Calculated mean nearest-neighbour distance, density and formation energy for crystals of three elements

Calculations with PET-OMat-S in UPET 0.3.1 gave the mean nearest-neighbour distance, density and formation energy for 11 crystals of three elements, which are tabulated below.

```
crystal   structure  mean nearest-neighbour distance (Å)  density (g/cm³)  formation energy (eV/atom)
Mg14ZnGa       Amm2                                 3.07              2.3                     -0.0189
Si3Ge4C        P3m1                                 2.26              4.2                      0.3277
MgCd3S4        Cmmm                                 2.70              5.0                     -0.7254
NbAlN2         P3m1                                 1.94              5.1                     -0.9117
Li3LaBi2      P-3m1                                 2.95              6.5                     -0.7243
MnNi2Si    P4_2/mmc                                 2.42              7.2                     -0.2899
Hg2TeSe        P3m1                                 2.76              7.4                     -0.1644
MnCo2Pd        P4mm                                 2.51              9.2                      0.0189
Ta2Si3Ge       Amm2                                 2.71              9.5                     -0.3180
PdPt3Si4         Pm                                 2.43             10.9                     -0.6368
CuAu3Pd        P3m1                                 2.64             13.6                      0.1452
```

The values gave no indication of a clear link between the formation energy and the density. The formation energy ranged from -0.9117 eV/atom for NbAlN2 to 0.3277 eV/atom for Si3Ge4C.